We look at 9 crystals of two elements. Their density of states near the Fermi level and Fermi velocity were calculated with PBEsol. The code was FLEUR. Before these calculations, the structures had been relaxed with PBE. Unlike the other columns, the mean atomic mass is not computed. The formula gives it.

\begin{tabular}{lrrr}
\hline
crystal & DOS within 0.2 eV of the Fermi level (states/eV per atom) & mean atomic mass (u) & mean Fermi velocity (×10⁵ m/s) \\
\hline
Co3Rh (Cu3Au type) & 1.338 & 70 & 2.800 \\
TaW2 (Fmmm) & 0.461 & 183 & 7.594 \\
MoSb (WC type) & 0.509 & 109 & 5.024 \\
Pt2Mo (Immm) & 0.643 & 162 & 5.094 \\
NbIr (P4/mmm) & 0.825 & 143 & 6.076 \\
VO2 (fluorite) & 0.704 & 28 & 1.398 \\
GaPb (I-4m2) & 0.601 & 138 & 10.162 \\
Li2Zn (I4/mmm) & 0.390 & 26 & 7.805 \\
Cu2Pt (CdI2 type) & 0.376 & 107 & 7.964 \\
\hline
\end{tabular}

The highest density of states near the Fermi level in the table belongs to Co3Rh. The lowest belongs to Cu2Pt. There is a tendency here. A higher density of states near the Fermi level mostly means a lower Fermi velocity. The tendency does not hold for NbIr and MoSb. The density of states near the Fermi level is 0.825 states/eV per atom for NbIr and 0.509 states/eV per atom for MoSb. The Fermi velocity is 6.076 ×10⁵ m/s for NbIr and 5.024 ×10⁵ m/s for MoSb, so higher for NbIr.